Calculations with sX-LDA in VASP 6.6.1 gave the band gaps listed here for 7 crystals that contain arsenic. Before these calculations, the crystal structures were relaxed with PBEsol. The mean atomic mass was derived from the formula rather than computed.

| crystal | structure | mean atomic mass (u) | band gap (eV) |
|---|---|---|---|
| CuAg2AsSe4 | Ama2 | 84 | 0.000 |
| Zn2GePbAs4 | C2 | 89 | 0.186 |
| CuAg2AsSe4 | I-4 | 84 | 0.260 |
| Zn4Ge2SnPbAs8 | C2 | 83 | 0.379 |
| Zn2GeSnAs4 | I-4 | 78 | 0.704 |
| AlGaAsP | Pmm2 | 51 | 1.559 |
| Al2GaAs2P | Imm2 | 51 | 1.799 |

A higher mean atomic mass tended to go with a smaller band gap. This did not hold for Zn2GePbAs4 and CuAg2AsSe4 (Ama2). Zn2GePbAs4 had a higher mean atomic mass (89 u, against 84 u for CuAg2AsSe4 (Ama2)), and yet its band gap was larger: 0.186 eV against 0.000 eV. For band gap, the extremes were Al2GaAs2P at 1.799 eV and CuAg2AsSe4 (Ama2) at 0.000 eV.